Calculated minimum direct gap and density of crystals that contain sulfur

Calculations with LDA in VASP 6.6.1 gave the minimum direct gap and density of 8 crystals that contain sulfur. The table shows the results.

```
crystal      structure  minimum direct gap (eV)  density (g/cm³)
MgZn4S5            R3m                     2.20            3.844
Mg3Zn5S8            Pm                     2.35            3.433
NaAg2SbS4        I-42m                     0.53            4.279
InS                R3m                     0.67            4.890
AlCuSeS            R3m                     0.25            4.351
Mg3SeS2          P-3m1                     2.90            3.359
MgCu2SiSe3S         Cm                     1.06            4.611
ZnHgSeS            R3m                     0.15            6.750
```

Of all crystals here, Mg3SeS2 has the largest minimum direct gap, with 2.90 eV. At the other end is ZnHgSeS, with 0.15 eV. In most cases, a higher density comes with a smaller minimum direct gap. An exception is InS. Its density of 4.890 g/cm³ is higher than the 4.351 g/cm³ of AlCuSeS. Its minimum direct gap of 0.67 eV is larger than the 0.25 eV of AlCuSeS. Among these crystals, 4 contain magnesium. Their mean minimum direct gap is 2.13 eV. For the rest it is 0.40 eV.